Using VASP with PBE, we computed the volumes per atom for a set of 12 crystals of space group P-1, listed in the table that follows. Mean atomic masses are included for reference. They come from the formulas, not from the calculations.

| crystal | volume per atom (Å³) | mean atomic mass (u) |
|---|---|---|
| B6N | 9.6 | 11.27 |
| MgO | 11.4 | 20.15 |
| Al | 16.5 | 26.98 |
| NaP3 | 22.4 | 28.98 |
| Ti3Si8 | 15.1 | 33.48 |
| NaLaMnMoO6 | 12.2 | 40.88 |
| Sc4Si | 21.9 | 41.58 |
| AlNi | 12.5 | 42.84 |
| WCl2F4 | 25.0 | 47.25 |
| Nb2PdSe4 | 20.2 | 86.87 |
| ScIn4 | 24.7 | 100.85 |
| GeSnTe3 | 33.2 | 114.83 |

The volume per atom spans from 9.6 Å³ for B6N up to 33.2 Å³ for GeSnTe3. Crystals with a larger volume per atom mostly have a higher mean atomic mass as well, though the trend is not strict. Compare NaP3 with AlNi: the volume per atom is larger for NaP3 (22.4 Å³ against 12.5 Å³), while the mean atomic mass is lower (28.98 u against 42.84 u). Take WCl2F4 and ScIn4. Their volume per atom is almost the same, 25.0 Å³ and 24.7 Å³, but the mean atomic mass comes out clearly different, 47.25 u and 100.85 u.